Below are the elastic constant C44, elastic constant C12 and formation energy for 14 crystals that contain silicon. All values come from MACE-MPA-0 calculations that I ran in MACE 0.3.16.

```
crystal          structure  C44 (GPa)  C12 (GPa)  formation energy (eV/atom)
Zr2HfSiO8            I-42m          4     212.41                       -3.39
PtSiSnC               P3m1         13      72.54                        0.05
Ni2Ru5Si2Ge2          P3m1         15     230.59                       -0.23
Si3Sn2C3              P3m1         24      66.74                        0.48
ZrVSiC              P4/mmm         30     159.84                       -0.16
Pt7SiGe               P3m1         34     226.66                       -0.25
BaPdSiGe2             I4mm         37      42.48                       -0.53
Si4Ge                 R-3m         41      51.64                        0.01
Pd2Si         antifluorite         41     104.13                       -0.63
TaSiC2                 R3m         42     130.73                        0.05
PtMoSi        half-Heusler         43     209.89                       -0.01
TaNbSiC             P4/mmm         67     241.30                        0.00
Si5SnC6               P3m1        107     116.27                       -0.03
NbSi2               P6_222        129     104.80                       -0.57
```

Formation energy and elastic constant C12 do not appear to be related in any obvious way here.